Point defects in crystals that contain silver and their density of states near the Fermi level, substitution energy, change in volume per atom and distance to the site's neighbours

We calculate the density of states near the Fermi level, substitution energy, change in volume per atom and distance to the site's neighbours of 6 point defects in crystals that contain silver with PBEsol in VASP, and the following table reports the results.

```
crystal,crystal structure,defect,DOS within 0.4 eV of the Fermi level (states/eV per atom),substitution energy (eV),change in volume (%),mean distance to neighbours (Å)
Ag5Pb2O6,P-31m,"Na-doped, cell of 26 atoms",0.11,-2.304,0.78,2.272
CuAg,R-3m,"Zn-doped, cell of 32 atoms",0.30,-0.463,0.45,2.743
Mg2Cd3Ag3,P-6m2,"In-doped, cell of 24 atoms",0.28,0.098,0.72,2.994
AlAgTe2,P3m1,"Pb-doped, cell of 36 atoms",0.21,0.533,2.32,3.030
SrAg4BiSb,R3m,"Cd-doped, cell of 28 atoms",0.21,0.156,0.58,3.146
LaAgPb5,P4/mmm,"Hf-doped, cell of 28 atoms",0.55,2.930,-1.46,3.363
```

A larger change in volume per atom tends to go with a lower density of states near the Fermi level in this table. In-doped Mg2Cd3Ag3 and Cd-doped SrAg4BiSb depart from the trend. With a change in volume per atom of 0.72 %, In-doped Mg2Cd3Ag3 exceeds Cd-doped SrAg4BiSb (0.58 %), yet the density of states near the Fermi level of In-doped Mg2Cd3Ag3, 0.28 states/eV per atom, is higher than that of Cd-doped SrAg4BiSb, 0.21 states/eV per atom.

The calculations treat the defects as neutral and take the pure elements as the source and sink of the exchanged atoms.